This table records the gap between filled and empty levels, maximum atomic spin moment and change in volume per atom calculated for 15 point defects in crystals that contain lanthanum. VASP 6.6.1 was used with PBE throughout.

```
crystal    crystal structure                                                             defect  gap between filled and empty levels (eV)  max. spin moment of an atom (μB)  change in volume (%)
LaYO3                     Cm                                                            5.56% N                                       0.7                              0.48                   0.7
LaInO3                  Pnma                                                            4.17% P                                       0.5                              0.31                   3.4
Ba2LaTaO6                R-3                                                            8.33% N                                       0.4                              0.50                   0.9
La2O3                  P-3m1  N-doped, +1% biaxial strain in the (0001) plane, cell of 30 atoms                                       0.4                              0.53                   0.4
LaFe2BiO6                 R3                                         Pb-doped, cell of 30 atoms                                       0.4                              3.72                   6.4
LaHO                  P4/nmm                                                            6.25% N                                       0.3                              0.43                   0.4
BaLaGaO4          P2_12_12_1                                         Cd-doped, cell of 28 atoms                                       0.2                              0.22                   1.6
La2PbS4                I-42d                                         Sb-doped, cell of 28 atoms                                       0.2                              0.26                   1.0
LaSeBr                  Pnma                                                              25% S                                       0.0                              0.28                   0.1
LaLuY2O6                P3m1                                         Sr-doped, cell of 30 atoms                                       0.0                              0.13                   2.1
LaY5O9                    Cm                                                             10% Sr                                       0.0                              0.16                   2.2
CsLaS2                  R-3m                                         Sb-doped, cell of 28 atoms                                       0.0                              0.26                   2.5
LaYAlGaO6                 R3                                         Cd-doped, cell of 40 atoms                                       0.0                              0.07                   5.1
CaLa2SnO6                R-3                                         Bi-doped, cell of 40 atoms                                       0.0                              0.18                   2.8
La5YO9                    R3                                          P-doped, cell of 30 atoms                                       0.0                              0.29                   4.6
```

The maximum atomic spin moment ranged from 0.07 μB for Cd-doped LaYAlGaO6 to 3.72 μB for Pb-doped LaFe2BiO6. Crystals with a larger gap between filled and empty levels mostly had a larger maximum atomic spin moment as well. One counterexample was Cd-doped BaLaGaO4, whose gap between filled and empty levels of 0.2 eV was larger than that of P-doped La5YO9, at 0.0 eV. Its maximum atomic spin moment, 0.22 μB, was nevertheless smaller than the 0.29 μB found for P-doped La5YO9.